For 8 films that contain arsenic we computed the electron affinity, minimum direct gap and ionisation energy with PBEsol in VASP 6.6.1, and the results are collected in the table. The crystal structures were relaxed beforehand with PBE, a different method from the one used for these values.

| crystal | crystal structure | film | electron affinity (eV) | minimum direct gap (eV) | ionisation energy (eV) |
|---|---|---|---|---|---|
| Al3AsP2(100) | I-4m2 | 3.9 Å | 3.80 | 2.1 | 5.809 |
| AlAs(110) | zinc blende | 22.3 Å | 4.43 | 1.5 | 5.342 |
| GaIn2As2P(11-20) | P3m1 | 4.2 Å | 3.69 | 1.8 | 5.310 |
| Ga3AlAs4(010) | Cm | 8.1 Å | 3.93 | 1.5 | 5.302 |
| InAs(110) | zinc blende | 4.4 Å | 3.67 | 1.5 | 5.137 |
| AlGa2In3As3P3(10-10) | P31m | 12.3 Å | 4.01 | 1.0 | 4.984 |
| As2Te3(100) | C2/m | 7.0 Å | 4.33 | 0.7 | 4.867 |
| TlAs(110) | – | 9 Å, As at the surface | 4.45 | 0.3 | 4.714 |

Most crystals with a larger minimum direct gap show a smaller electron affinity, but this holds as a tendency rather than a rule. Compare Al3AsP2(100) with InAs(110). Although Al3AsP2(100) has a larger minimum direct gap (2.1 eV versus 1.5 eV), its electron affinity is larger (3.80 eV versus 3.67 eV).

A further exception is AlAs(110) compared with AlGa2In3As3P3(10-10): AlAs(110) has the larger minimum direct gap (1.5 eV against 1.0 eV), yet its electron affinity is larger (4.43 eV against 4.01 eV). TlAs(110) has the largest electron affinity in the table, at 4.45 eV, and InAs(110) has the smallest electron affinity, at 3.67 eV. The mean electron affinity is 3.79 eV among the 3 crystals that contain indium and 4.19 eV among the rest.